Young's modulus, Debye temperature and maximum zone-centre phonon frequency without LO shift for crystals of space group R-3m

Below are the Young's modulus, Debye temperature and maximum zone-centre phonon frequency without LO shift of 10 crystals of space group R-3m, each obtained from a SevenNet-0 calculation in SevenNet.

```
crystal  Young's modulus (GPa)  elastic Debye temperature (K)  max. phonon at Γ, no LO shift (cm⁻¹)
GdScTe2                  60.95                            202                                   200
AlCu                     85.87                            335                                   317
Sr2NF                    68.26                            301                                   381
Al2Co5                  150.96                            410                                   405
ZrPbN2                  136.19                            321                                   516
Ti4CrN5                 226.65                            618                                   567
TiNb2C                  102.88                            318                                   599
MgGeN2                  241.76                            655                                   657
Hf6TiC7                 370.33                            511                                   675
NaN3                     31.58                            351                                  2154
```

A higher Debye temperature mostly goes with a higher Young's modulus in this table. NaN3 has a higher Debye temperature than TiNb2C (351 K against 318 K). Its Young's modulus is nevertheless lower: 31.58 GPa against 102.88 GPa. Range of the Debye temperature: from 202 K for GdScTe2 to 655 K for MgGeN2.